Distance to the site's neighbours, maximum gap near the Fermi level and change in volume per atom in point defects in crystals that contain oxygen

The table lists the distance to the site's neighbours, maximum gap near the Fermi level and change in volume per atom of 7 point defects in crystals that contain oxygen, all calculated with PBEsol in Quantum ESPRESSO 7.5.

| crystal | crystal structure | defect | mean distance to neighbours (Å) | max. gap near the Fermi level (eV) | change in volume (%) |
|---|---|---|---|---|---|
| SiO2 | P3_221 | 5.56% N | 1.71 | 4.07 | 0.74 |
| KReO4 | I4_1/a | Cs-doped, cell of 24 atoms | 2.97 | 4.18 | 6.77 |
| LiTaO3 | R3c | Re-doped, cell of 40 atoms | 2.10 | 1.77 | -0.50 |
| SiGeO4 | I4_1md | In-doped, cell of 36 atoms | 2.04 | 2.91 | 3.39 |
| Ba2TiSnO6 | Fm-3m | Sc-doped, cell of 40 atoms | 2.07 | 2.89 | 1.83 |
| Ag4SO | P-43m | N-doped, cell of 24 atoms | 1.99 | 0.77 | -0.71 |
| WO3 | P4/ncc | Te-doped, cell of 32 atoms | 1.91 | 0.97 | -1.02 |

The maximum gap near the Fermi level ranges from 0.77 eV for N-doped Ag4SO to 4.18 eV for Cs-doped KReO4. Where the change in volume per atom is larger, the maximum gap near the Fermi level tends to be larger too. In-doped SiGeO4 and SiO2 with 5.56% N break the tendency. The change in volume per atom is larger for In-doped SiGeO4 (3.39 %, against 0.74 %), while the maximum gap near the Fermi level is smaller for In-doped SiGeO4 (2.91 eV, against 4.07 eV).